Crystals of space group C2/m that contain nitrogen: mean nearest-neighbour distance and Young's modulus

This table contains mean nearest-neighbour distance and Young's modulus of 9 crystals of space group C2/m that contain nitrogen. The values come from PET-OMat-S calculations run in UPET. Unlike the other columns, the mean atomic mass does not come from the calculations but from the formula.

```json
[
  {"crystal": "Ni3RuN", "mean atomic mass (u)": 58, "mean nearest-neighbour distance (Å)": 1.906, "Young's modulus (GPa)": 166},
  {"crystal": "Nb4AlN5", "mean atomic mass (u)": 47, "mean nearest-neighbour distance (Å)": 2.102, "Young's modulus (GPa)": 316},
  {"crystal": "Ti3CN2", "mean atomic mass (u)": 31, "mean nearest-neighbour distance (Å)": 2.127, "Young's modulus (GPa)": 433},
  {"crystal": "Hf2Nb3C2N3", "mean atomic mass (u)": 70, "mean nearest-neighbour distance (Å)": 2.205, "Young's modulus (GPa)": 349},
  {"crystal": "Zr4TiN5", "mean atomic mass (u)": 48, "mean nearest-neighbour distance (Å)": 2.235, "Young's modulus (GPa)": 330},
  {"crystal": "Hf3CN2", "mean atomic mass (u)": 96, "mean nearest-neighbour distance (Å)": 2.269, "Young's modulus (GPa)": 393},
  {"crystal": "YSc2N3", "mean atomic mass (u)": 37, "mean nearest-neighbour distance (Å)": 2.290, "Young's modulus (GPa)": 320},
  {"crystal": "Zr3CN2", "mean atomic mass (u)": 52, "mean nearest-neighbour distance (Å)": 2.305, "Young's modulus (GPa)": 372},
  {"crystal": "Y2Sc2InN5", "mean atomic mass (u)": 45, "mean nearest-neighbour distance (Å)": 2.306, "Young's modulus (GPa)": 262}
]
```

- Sorting the entries by Young's modulus does not produce any clear trend in mean nearest-neighbour distance.
- Of the crystals listed, 4 contain carbon. Their mean Young's modulus is 387 GPa, against 279 GPa for the others.
- The highest Young's modulus in the table belongs to Ti3CN2 (433 GPa), the lowest to Ni3RuN (166 GPa).